## Work function and density of states near the Fermi level of films with (100) faces

Below you'll find 14 films with (100) faces with their work function and density of states near the Fermi level. These are calculated values. The method was PBEsol, run in SIESTA. Before these calculations, the structures were relaxed with LDA.

| crystal | crystal structure | film | work function (eV) | DOS within 0.2 eV of the Fermi level (states/eV per atom) |
|---|---|---|---|---|
| TiVO4(100) | Cmmm | 9.6 Å | 5.741 | 0.33 |
| Mn2SeO3(100) | – | 9 Å, Se at the surface | 5.309 | 0.40 |
| Cu3Pt(100) | P2/m | 12.6 Å | 4.803 | 0.42 |
| NiSi(100) | Pnma | 10.1 Å | 4.741 | 0.42 |
| NaZn2Ga2(100) | I4/mmm | 4.0 Å | 3.498 | 0.42 |
| InAu3(100) | Pmmn | 7.0 Å | 4.809 | 0.43 |
| NiGe(100) | Pnma | 10.5 Å | 4.510 | 0.43 |
| TiNbO4(100) | Cmmm | 6.6 Å | 4.577 | 0.44 |
| WMoN2(100) | Pnnm | 4.9 Å | 4.599 | 0.45 |
| BaZrGe2(100) | Pmn2_1 | 5.8 Å | 2.582 | 0.48 |
| LuNi2B2C(100) | I4/mmm | 3.4 Å | 4.315 | 0.51 |
| TiSi(100) | Pnma | 9.6 Å | 2.692 | 0.53 |
| Nb2W2Mo(100) | C2/m | 12.9 Å | 3.280 | 0.61 |
| Co3Pd4(100) | C2/m | 10.5 Å | 4.701 | 1.15 |

Co3Pd4(100) has the highest density of states near the Fermi level in the table, at 1.15 states/eV per atom. TiVO4(100) has the lowest, at 0.33 states/eV per atom. Work function and density of states near the Fermi level mostly move in opposite directions. Where the work function is larger, the density of states near the Fermi level is usually lower.

Against this, Co3Pd4(100) has a larger work function than NaZn2Ga2(100) (4.701 eV against 3.498 eV). Its density of states near the Fermi level, 1.15 states/eV per atom, is higher than that of NaZn2Ga2(100), 0.42 states/eV per atom. With 4.741 eV and 4.701 eV, NiSi(100) and Co3Pd4(100) are close in work function. In density of states near the Fermi level they are not, at 0.42 states/eV per atom against 1.15 states/eV per atom.